For 6 crystals that contain indium, we calculated Debye temperature, band gap, Poisson's ratio and longitudinal speed of sound with PBEsol, using VASP 6.6.1. The results are given in the following table.

<table>
<tr><th>crystal</th><th>elastic Debye temperature (K)</th><th>band gap (eV)</th><th>Poisson's ratio</th><th>longitudinal speed of sound (km/s)</th></tr>
<tr><td>Al5InN6 (P4/mmm)</td><td>928.9</td><td>2.2</td><td>0.200</td><td>9.659</td></tr>
<tr><td>Al5InAs6 (Pmm2)</td><td>347.7</td><td>1.2</td><td>0.276</td><td>5.410</td></tr>
<tr><td>Y2Sc2AlInN6 (P2/m)</td><td>640.5</td><td>0.7</td><td>0.254</td><td>7.750</td></tr>
<tr><td>GaInSb2 (P3m1)</td><td>214.4</td><td>0.0</td><td>0.282</td><td>3.704</td></tr>
<tr><td>InAu3 (Cu3Au type)</td><td>136.8</td><td>0.0</td><td>0.438</td><td>3.189</td></tr>
<tr><td>InN (rock salt)</td><td>499.3</td><td>0.0</td><td>0.255</td><td>6.123</td></tr>
</table>

The 3 crystals that contain aluminium have a mean band gap of 1.4 eV, the others one of 0.0 eV. The longitudinal speed of sound and the band gap tend to rise together: a higher longitudinal speed of sound usually comes with a larger band gap. Not every pair follows the rule. For Y2Sc2AlInN6 the longitudinal speed of sound is 7.750 km/s and for Al5InAs6 it is 5.410 km/s, yet the band gap of Y2Sc2AlInN6 (0.7 eV) is smaller than that of Al5InAs6 (1.2 eV).